**Computed defect formation energy, outward shift of the neighbours and gap between filled and empty levels for point defects in crystals that contain zirconium**

For 6 point defects in crystals that contain zirconium, the defect formation energy, outward shift of the neighbours and gap between filled and empty levels given here were obtained from rev-vdW-DF2 calculations carried out with VASP.

```
crystal,crystal structure,defect,defect formation energy (eV),mean outward shift of neighbours (Å),gap between filled and empty levels (eV)
ZrSeS,C2/m,"S-on-Se antisite, cell of 36 atoms",-0.5,-0.03,0.511
Zr2HfS6,P-3m1,"Zr-on-Hf antisite, cell of 36 atoms",0.1,0.02,0.752
Zr2Se3S,Cm,"Se-on-S antisite, cell of 36 atoms",0.5,0.03,0.258
ZrSnSeS3,P3m1,"S-on-Sn antisite, cell of 24 atoms",2.7,-0.03,0.311
ZrTiSeS3,P3m1,"Zr vacancy, cell of 23 atoms",6.7,0.00,0.272
ZrHf2Se3S3,P3m1,"Hf vacancy (next to 6 S), cell of 35 atoms",8.6,0.01,0.000
```

Among the entries, the Hf vacancy in ZrHf2Se3S3 has the highest defect formation energy at 8.6 eV, while the S-on-Se antisite in ZrSeS has the lowest, at -0.5 eV. There is a general tendency for the gap between filled and empty levels to be smaller in crystals whose defect formation energy is higher. This is not without exceptions. The Zr-on-Hf antisite in Zr2HfS6, whose defect formation energy of 0.1 eV is higher than that of the S-on-Se antisite in ZrSeS (-0.5 eV), has a gap between filled and empty levels of 0.752 eV, which is larger than the 0.511 eV of the S-on-Se antisite in ZrSeS.

Defect energies are for neutral defects, with the atoms added or removed exchanged with the pure elements.